### Formation energy, volume per atom, effective electron mass and density of crystals that contain arsenic

The table below lists the formation energy, volume per atom, effective electron mass and density of 18 crystals that contain arsenic, calculated with PBEsol in GPAW 26.7.0.

```
crystal               formation energy (eV/atom)  volume per atom (Å³)  electron mass (mₑ)  density (g/cm³)
PbSbAsO6 (P-31c)                          −1.386                 13.69                0.37             6.74
NaAsF4 (Cmmm)                             −2.217                 14.36                1.09             3.35
Al4AsP3O16 (I-4)                          −2.454                 15.77                0.77             2.33
Li7NbAs4 (C2/c)                           −0.661                 18.44                0.82             3.31
BeGeAsP (I2_12_12_1)                      −0.216                 18.52                0.34             4.20
Zn3Al3AsP2S3 (Cm)                         −0.681                 20.25                0.19             3.49
Al2Ga3InAs6 (Pm)                          −0.317                 23.78                0.04             4.81
AlGa3SbAs3 (Cm)                           −0.275                 24.33                0.04             4.97
MgGeAs2 (I-42d)                           −0.232                 24.67                0.07             4.15
Al6Sb3AsP2 (Cm)                           −0.262                 25.00                0.14             3.67
AlIn2As2P (Imm2)                          −0.288                 25.23                0.05             4.80
AlIn2As2P (P3m1)                          −0.273                 25.40                0.04             4.77
AlGaSbAs (Cm)                             −0.229                 25.78                0.04             4.72
Al3In3Sb2As2P2 (Cm)                       −0.239                 26.13                0.10             4.66
BaLiAs (P-6m2)                            −0.944                 26.48                0.12             4.58
Ca2AsBr (R-3m)                            −1.616                 27.47                0.43             3.55
NaCaAs (P4/nmm)                           −0.736                 29.58                0.19             2.58
K4ZnAs2 (R-3m)                            −0.419                 35.30                0.24             2.50
```

The 3 crystals that contain gallium have a mean effective electron mass of 0.04 mₑ, the others one of 0.33 mₑ. A larger effective electron mass tends to come with a lower density in this table. PbSbAsO6 and MgGeAs2 go against this: PbSbAsO6 has an effective electron mass of 0.37 mₑ and MgGeAs2 one of 0.07 mₑ, but the density is 6.74 g/cm³ for PbSbAsO6 and 4.15 g/cm³ for MgGeAs2, so that of PbSbAsO6 is higher.